# Crystals of space group P6/mmm that contain tin compared by maximum atomic spin moment, volume per atom and formation energy

Calculations with PBE in VASP give the maximum atomic spin moment, volume per atom and formation energy of the 13 crystals of space group P6/mmm that contain tin collected in the table. The column for mean atomic mass is included for comparison. It is fixed by the formula rather than obtained from the calculations.

| crystal | mean atomic mass (u) | max. spin moment of an atom (μB) | volume per atom (Å³) | formation energy (eV/atom) |
|---|---|---|---|---|
| YMn6Si2Ge2Sn2 | 65.95 | 2.12 | 15.23 | -0.26 |
| VCo6Ge4Sn2 | 71.73 | 1.86 | 14.01 | -0.06 |
| MgMn6Ga2Sn4 | 74.48 | 2.53 | 16.78 | -0.03 |
| TaCr6Ge4Sn2 | 78.53 | 0.00 | 15.00 | 0.06 |
| ZrMn6Ge2Sn4 | 80.07 | 2.31 | 16.40 | -0.12 |
| ScV6Sn6 | 81.76 | 0.00 | 18.41 | -0.20 |
| VMn6Sn6 | 84.06 | 2.37 | 17.27 | 0.06 |
| ZrMn6Sn6 | 87.16 | 2.34 | 17.39 | -0.09 |
| ZrFe6Sn6 | 87.58 | 2.34 | 17.13 | -0.07 |
| FeNiSn2 | 87.99 | 2.01 | 17.83 | -0.11 |
| FeCoSn2 | 88.05 | 1.97 | 17.57 | -0.06 |
| LuFe6Sn6 | 94.02 | 2.30 | 17.34 | -0.09 |
| LaYRu6Sn4 | 109.09 | 0.37 | 20.09 | -0.12 |

By and large, mean atomic mass and volume per atom rise together in this table, with a higher mean atomic mass usually meaning a larger volume per atom. The tendency has exceptions. One is LuFe6Sn6, which has a higher mean atomic mass than ScV6Sn6 (94.02 u against 81.76 u) but a volume per atom of 17.34 Å³, smaller than the 18.41 Å³ of ScV6Sn6. The largest volume per atom in the table belongs to LaYRu6Sn4, at 20.09 Å³, and the smallest to VCo6Ge4Sn2, at 14.01 Å³.

Not every crystal considered here is necessarily one that can be made. Calculations of this type do not decide the question, and some of the crystals exist only on paper.